For 13 crystals that contain fluorine, the band gap on the k-point mesh and maximum atomic spin moment were calculated with r2SCAN using VASP, and the results are collected in the following table. Structural relaxation had already been done with PBE+U, and the calculations use those structures. A gap below 0.1 eV counts as zero.

| crystal | structure | gap on the k-point mesh (eV) | max. spin moment of an atom (μB) |
|---|---|---|---|
| Li2VOF5 | P3_1 | 2.73 | 0.0 |
| Li5VO4F | Cm | 0.86 | 0.9 |
| Cs4NiCuF8 | P4/mmm | 0.17 | 1.8 |
| NaAlNiF6 | P321 | 3.32 | 1.8 |
| CsRbVF5 | Cmcm | 1.16 | 1.8 |
| Li5CoOF5 | Cmmm | 0.00 | 2.6 |
| CaMn2F10 | C2 | 1.22 | 2.8 |
| Li3MnF7 | R3m | 2.32 | 2.8 |
| GaTlFeF6 | P4_2nm | 1.06 | 3.7 |
| CsRb2Mn2F9 | P6_3/mmc | 0.19 | 3.8 |
| Li2TiMnF8 | I-4 | 1.74 | 4.6 |
| Zr2MnTlF11 | C2/m | 4.17 | 4.7 |
| MnIr3O4F6 | Fm-3m | 0.27 | 4.7 |

Zr2MnTlF11 has the largest band gap on the k-point mesh in the table, 4.17 eV, and Li5CoOF5 the smallest band gap on the k-point mesh, 0.00 eV. Here, band gap on the k-point mesh and maximum atomic spin moment vary without any clear connection between them. A mean band gap on the k-point mesh of 0.51 eV is found for the 3 crystals that contain caesium, compared with 1.77 eV for the others.